## Computed densities for crystals of space group P6/mmm

For 13 crystals of space group P6/mmm, we calculated the densities with PBE, using VASP. The results are collected in the table below. The mean atomic mass listed alongside is simply derived from each formula.

```
crystal   density (g/cm³)  mean atomic mass (u)
K2Nb2O               2.91                    56
Ga2H                 5.40                    47
Ga2Ge3O              5.37                    62
PbB10                4.99                    29
Li3NbP2              3.67                    29
Lu2Si3P              6.54                    78
GaSb5                6.10                   113
CdAu2               14.41                   169
Ca2Sc                2.01                    42
Ta2PbO3              9.04                   103
Ga2GeSe2             3.88                    74
Zr3H2                5.05                    55
Ru2SiGe3             7.24                    75
```

The density ranges from 2.01 g/cm³ for Ca2Sc to 14.41 g/cm³ for CdAu2. Crystals with a higher mean atomic mass mostly show a higher density too, although not every pair need follow this. One departure concerns Ga2GeSe2 and Ga2H. With 74 u, Ga2GeSe2 has a higher mean atomic mass than Ga2H with 47 u, but its density is lower: 3.88 g/cm³ compared with 5.40 g/cm³. Ga2GeSe2 has heavier atoms than Ga2H, yet it is less dense. The reason is the volume per atom, which is 31.70 Å³ for Ga2GeSe2 and 14.38 Å³ for Ga2H. Another case runs against the tendency as well. Although the mean atomic mass of K2Nb2O (56 u) is higher than that of PbB10 (29 u), the density of K2Nb2O is lower than that of PbB10, with 2.91 g/cm³ against 4.99 g/cm³. Although the atoms of K2Nb2O are heavier, it is the less dense of the two because they take up more room, at 31.96 Å³ per atom against 9.54 Å³ for PbB10.